# Crystals that contain chlorine: band gap, mean nearest-neighbour distance and formation energy

Below are band gap, mean nearest-neighbour distance and formation energy of 8 crystals that contain chlorine. None of the values is measured. They were computed in GPAW with PBE. Mean atomic mass comes from the chemical formula, not from the calculations.

| crystal | structure | mean atomic mass (u) | band gap (eV) | mean nearest-neighbour distance (Å) | formation energy (eV/atom) |
|---|---|---|---|---|---|
| Na2BrCl | R-3m | 40 | 4.2 | 2.9058 | −1.7501 |
| CsRbSn4Br5Cl5 | P1 | 79 | 2.9 | 2.8253 | −1.2401 |
| K2SnCl6 | P4/mnc | 46 | 2.7 | 2.6573 | −1.5136 |
| MnH4Cl2O2 | C2/m | 18 | 1.9 | 1.3902 | −1.0475 |
| In4Br3Cl | Cmmm | 92 | 1.1 | 3.3946 | −0.7221 |
| Tl2PdCl4 | P4/mmm | 94 | 1.0 | 2.6227 | −0.8632 |
| InTlAsCl | Fmmm | 107 | 0.0 | 2.8469 | −0.3678 |
| HfHClO | Pmm2 | 58 | 0.0 | 1.7238 | −1.1034 |

Split the table by whether the crystals contain bromine. The 3 that do average 2.7 eV in band gap. The rest average 1.1 eV. Sorting by band gap roughly reverses the order by formation energy. The crystals with a larger band gap mostly show a lower formation energy. In4Br3Cl and HfHClO form an exception. In4Br3Cl has a larger band gap (1.1 eV against 0.0 eV). Its formation energy is higher all the same (−0.7221 eV/atom against −1.1034 eV/atom).

These calculations do not show whether all of these crystals can be made. Some exist only on paper.